Calculated mean nearest-neighbour distance, elastic constant C11 and shear modulus of crystals of space group P6_3/mmc

The table below gives the mean nearest-neighbour distance, elastic constant C11 and shear modulus of 13 crystals of space group P6_3/mmc, as calculated with PET-OMat-S in UPET.

| crystal | mean nearest-neighbour distance (Å) | C11 (GPa) | shear modulus (GPa) |
|---|---|---|---|
| CrCoSi | 2.3605 | 342.79 | 70.8 |
| RbBiTe2 | 3.3198 | 41.01 | 12.7 |
| AlW2N | 2.3375 | 400.15 | 110.8 |
| MoB2 | 1.9346 | 583.13 | 216.3 |
| GdHgPb | 3.1520 | 64.36 | 9.6 |
| TaAl2C2 | 2.1001 | 336.22 | 76.7 |
| MoN | 2.1672 | 581.82 | 203.1 |
| Al | 2.8397 | 121.82 | 26.9 |
| NiIrSi | 2.4091 | 364.25 | 85.3 |
| TiAs | 2.5671 | 176.56 | 68.5 |
| Zr2VC | 2.4570 | 204.14 | 45.1 |
| Li3As | 2.5499 | 88.88 | 31.0 |
| Ti2TaAlC2 | 2.2577 | 341.01 | 122.4 |

The shear modulus is highest for MoB2 (216.3 GPa) and lowest for GdHgPb (9.6 GPa). The shear modulus and the elastic constant C11 broadly rise together: the crystals with a higher shear modulus mostly have a higher elastic constant C11. An exception is seen with Ti2TaAlC2 and NiIrSi: Ti2TaAlC2 has the higher shear modulus (122.4 GPa against 85.3 GPa), yet its elastic constant C11 (341.01 GPa) is lower than that of NiIrSi (364.25 GPa).